Mean nearest-neighbour distance and formation energy of crystals of four elements

Using PBEsol in VASP 6.6.1, the mean nearest-neighbour distance and formation energy were calculated for 10 crystals of four elements, and the results are tabulated below.

| crystal | structure | mean nearest-neighbour distance (Å) | formation energy (eV/atom) |
|---|---|---|---|
| ZrHf3Si2N2 | Pm | 2.29 | -1.225 |
| Al3NiCuRu | P4mm | 2.52 | -0.549 |
| Hf3Co4Ni2Si6 | Fmmm | 2.35 | -0.833 |
| Nb8GaNi2Si | P422 | 2.55 | -0.310 |
| Na3LiCr2O8 | Amm2 | 1.82 | -1.989 |
| AlGa4InSb6 | P3m1 | 2.67 | -0.085 |
| AlInAsP3 | P3m1 | 2.40 | -0.094 |
| ZrHfNb4N6 | C2/m | 2.18 | -1.486 |
| CoNiOsSi6 | P3m1 | 2.32 | -0.419 |
| Ba2NiMoSe6 | Fm-3m | 2.64 | -0.822 |

As a tendency, a larger mean nearest-neighbour distance goes with a higher formation energy. Compare Ba2NiMoSe6 with AlInAsP3: the mean nearest-neighbour distance is 2.64 Å against 2.40 Å, so larger for Ba2NiMoSe6, while the formation energy of Ba2NiMoSe6 is lower, -0.822 eV/atom against -0.094 eV/atom.